**Crystals that contain titanium: longitudinal speed of sound, Debye temperature and volume per atom**

The values below are calculated, not measured. They give the longitudinal speed of sound, Debye temperature and volume per atom of 13 crystals that contain titanium, from MACE-MPA-0 runs in MACE 0.3.16. Note one point about the mean atomic mass. It is taken from the formula, not calculated.

```
crystal                 mean atomic mass (u)  longitudinal speed of sound (km/s)  elastic Debye temperature (K)  volume per atom (Å³)
Ti3VO8 (C2/m)                          26.88                                8.83                          725.0                10.644
TiWSi4 (Cmmm)                          57.34                                7.57                          628.5                13.434
TiO (rock salt)                        31.93                                7.54                          564.9                 9.661
HfTi4RuC2N4 (C2)                       45.92                                7.39                          662.3                 9.978
TiTaN2 (P-3m1)                         64.21                                7.07                          577.0                10.399
Ti2TaNbO8 (Immm)                       41.47                                7.07                          533.4                11.488
HfTiVN3 (I4mm)                         53.22                                6.96                          576.4                10.245
Hf4Ti4CN7 (Amm2)                       63.47                                6.90                          588.4                10.817
Ba4TiNbSn2O12 (I4/mmm)                 55.98                                6.13                          493.8                14.300
Ti2W3Si4 (C2/m)                        84.40                                5.64                          367.0                14.486
TiW2 (CdI2 type)                      138.52                                5.16                          343.1                16.091
Ti2AlNiCu12 (Fmm2)                     59.00                                5.08                          355.1                12.580
Ti3Fe3Sn2 (P-6m2)                      68.57                                4.20                          248.9                16.198
```

Ti3VO8 has the highest Debye temperature in the table, 725.0 K. Ti3Fe3Sn2 has the lowest, 248.9 K. The table shows a trend. When the Debye temperature is higher, the longitudinal speed of sound is mostly higher too. Among the departures from this tendency is Hf4Ti4CN7. Its Debye temperature of 588.4 K exceeds the 564.9 K of TiO, whereas its longitudinal speed of sound (6.90 km/s) is lower than the 7.54 km/s found for TiO. The Debye temperature averages 601.0 K over the 4 crystals that contain nitrogen. Over the other crystals it averages 473.3 K. Not every crystal here may be possible to make. Calculations of this kind cannot tell, and some are known only on paper.